## Exercise: surface energy and mean nearest-neighbour distance for a set of films that contain bismuth

Here 17 films that contain bismuth are set out with their surface energy and mean nearest-neighbour distance. None of these figures is measured: each was computed with PBEsol in VASP.

| crystal | crystal structure | film | surface energy (J/m²) | mean nearest-neighbour distance (Å) |
|---|---|---|---|---|
| MgBi(11-20) | WC type | 3.6 Å | 0.36 | 2.9134 |
| Bi2Se3(100) | Pnma | 17.5 Å | 0.15 | 2.7807 |
| Lu2Pt2BiSb(11-20) | R3m | 9.2 Å | 1.26 | 2.7249 |
| PtBi2(100) | I4/mmm | 8.5 Å | 0.69 | 2.8417 |
| In5BiSb4(11-20) | R3m | 9.3 Å | 0.39 | 2.8256 |
| LiPd2Bi(110) | Heusler | 9.1 Å | 0.68 | 2.6698 |
| Na3Bi(0001) | P6_3/mmc | 9.6 Å | 0.27 | 3.1436 |
| CuBiSeO(100) | P4/nmm | 9.7 Å | 0.58 | 2.2992 |
| Bi3SbTe3S3(010) | Cm | 4.2 Å | 0.25 | 2.6018 |
| EuMg2Bi2(0001) | P-3m1 | 7.6 Å | 0.55 | 2.9293 |
| Bi2SO2(100) | I4/mmm | 7.6 Å | 0.57 | 2.2850 |
| BiSb3Te4Se2(010) | Cm | 4.2 Å | 0.26 | 2.6978 |
| Bi4Te3(11-20) | R-3m | 11.1 Å | 0.51 | 3.0077 |
| Ga2InBiSb2(11-20) | P3m1 | 6.7 Å | 0.47 | 2.6967 |
| AlGaInBiSb4(100) | I-4 | 6.4 Å | 0.29 | 2.7034 |
| CaBi2(001) | Cmcm | 9.1 Å | 0.60 | 3.1142 |
| BaSrBi(100) | I4/mmm | 10.2 Å | 0.38 | 3.4240 |

The mean nearest-neighbour distance does not follow the surface energy in any obvious way here. No crystal in the table exceeds the mean nearest-neighbour distance of BaSrBi(100), which is 3.4240 Å, and none falls below that of Bi2SO2(100), which is 2.2850 Å.